## Table of band gap and density for crystals of space group R-3 that contain fluorine

Each row of the table is one of 9 crystals of space group R-3 that contain fluorine. The columns give the band gap and density. All entries were obtained with PBEsol in VASP 6.6.1.

```
crystal  band gap (eV)  density (g/cm³)
CaPdF6             2.1            3.775
RbAsF6             5.2            3.696
RbSbF6             5.0            4.043
TiZnF6             4.2            3.509
CoPtF6             0.3            6.237
LiTaF3             0.4            7.707
RbPF6              7.2            3.303
ZnBiF6             0.0            4.986
NiPtF6             1.0            6.444
```

Where the band gap is larger, the density is mostly lower. LiTaF3 and ZnBiF6 go against this tendency. LiTaF3 has the larger band gap, 0.4 eV against 0.0 eV. Yet its density is higher, 7.707 g/cm³ against 4.986 g/cm³. The band gap ranges from 0.0 eV for ZnBiF6 to 7.2 eV for RbPF6. The 3 crystals that contain rubidium have a mean band gap of 5.8 eV. The others have a mean of 1.3 eV.